**Table of calculated density, lattice parameter a, band gap and formation energy: crystals of space group Ama2 that contain sulfur**

We calculate the density, lattice parameter a, band gap and formation energy of 10 crystals of space group Ama2 that contain sulfur with PBEsol, using GPAW, and collect the values in the table below.

```
crystal    density (g/cm³)   a (Å)  band gap (eV)  formation energy (eV/atom)
ZnGa2S4              3.823  7.4559           1.47                      −0.737
Ga2CdS4              4.015  7.6884           0.92                      −0.659
ZnIn2S4              4.298  7.6961           1.25                      −0.642
GaInCdS4             4.196  8.0582           1.18                      −0.639
In2CdS4              4.435  7.9558           0.95                      −0.589
Ga2HgS4              4.912  7.7186           0.58                      −0.540
CuInS2               4.838  7.7651           0.00                      −0.490
In2CuAgS4            4.915  7.9389           0.00                      −0.432
InAgS2               4.978  8.1824           0.00                      −0.395
CuAg2AsS4            4.962  8.6910           0.00                      −0.057
```

For the 3 crystals that contain copper, the mean band gap comes to 0.00 eV. The remaining crystals average 0.91 eV. In general, the band gap falls as the formation energy rises, although not in every case. Counter to this tendency, the band gap of GaInCdS4 (1.18 eV) is larger than that of Ga2CdS4 (0.92 eV), even though the formation energy of GaInCdS4 is higher (−0.639 eV/atom vs −0.659 eV/atom).

PBEsol tends to underestimate band gaps relative to measurement.